Elastic constant C11 and elastic constant C33 for a set of crystals that contain antimony

Using VASP 6.6.1 with r2SCAN+D3(BJ), we calculated the elastic constant C11 and elastic constant C33 of 15 crystals that contain antimony. The results are tabulated here. Mean atomic mass is derived from composition, not from the calculations.

| crystal | structure | C11 (GPa) | mean atomic mass (u) | C33 (GPa) |
|---|---|---|---|---|
| BiSbTe3 | R3m | 74 | 143 | 33.7 |
| BiSb7 | R3m | 97 | 133 | 40.4 |
| BiSbSe3 | R3m | 89 | 114 | 37.4 |
| GaInSb2 | P3m1 | 84 | 107 | 108.5 |
| In2SbAs | P-4m2 | 89 | 107 | 73.1 |
| Sb4Se3 | R-3m | 91 | 103 | 31.8 |
| AlGaIn2Sb4 | P3m1 | 88 | 102 | 104.7 |
| InAlSb2 | P3m1 | 91 | 96 | 106.8 |
| AlGaInSb3 | P3m1 | 90 | 96 | 103.9 |
| GaSb | wurtzite | 106 | 96 | 126.8 |
| BiSbS3 | R3m | 98 | 85 | 37.8 |
| Ga2SbAs | P-4m2 | 121 | 84 | 112.4 |
| AlSb | wurtzite | 105 | 74 | 122.6 |
| Al2SbAs | P-4m2 | 125 | 63 | 101.7 |
| Al3GaSb2P2 | P-4m2 | 138 | 57 | 106.6 |

The highest elastic constant C11 in the table belongs to Al3GaSb2P2 (138 GPa), the lowest to BiSbTe3 (74 GPa). The data show a tendency for elastic constant C11 to be lower where mean atomic mass is higher. This does not hold for BiSb7 and AlGaIn2Sb4: BiSb7 has the higher mean atomic mass (133 u against 102 u), but its elastic constant C11 is higher (97 GPa against 88 GPa).

These results do not establish that every crystal listed can be made, and some are known only from calculations.